Ran 11 crystals of three elements in CP2K with PBEsol. The table lists the resulting densities. Mean atomic mass was taken from the chemical formula. No calculation involved.

| crystal | structure | mean atomic mass (u) | density (g/cm³) |
|---|---|---|---|
| WSiO4 | I-4m2 | 46.0 | 7.112 |
| ZrTiO4 | I4_1md | 33.8 | 4.837 |
| Al8Cu3Ag | C222 | 42.9 | 4.607 |
| In3CoNi2 | Cmmm | 86.8 | 8.534 |
| Ru2AsS | Pmm2 | 77.3 | 8.466 |
| Ti2N2O | Cmc2_1 | 27.9 | 2.837 |
| La2In8Ir | P4/mmm | 126.2 | 8.473 |
| Nb6SnPb | Pm-3 | 110.4 | 9.653 |
| Pt3IrSi4 | Cm | 111.2 | 12.530 |
| Cs2TeCl6 | Fm-3m | 67.3 | 3.484 |
| PbSnS2 | R-3m | 97.5 | 6.333 |

Crystals with a higher density mostly have a higher mean atomic mass too. Not without exceptions. Compare ZrTiO4 and Cs2TeCl6. ZrTiO4 has the higher density, 4.837 g/cm³ against 3.484 g/cm³. But its mean atomic mass is lower, 33.8 u against 67.3 u. Volume per atom: 32.10 Å³ for Cs2TeCl6, 11.62 Å³ for ZrTiO4. Density is mean atomic mass over volume per atom. So Cs2TeCl6 is less dense than ZrTiO4, although its atoms are heavier. Mean density for the 3 crystals that contain oxygen: 4.929 g/cm³. For the rest: 7.760 g/cm³.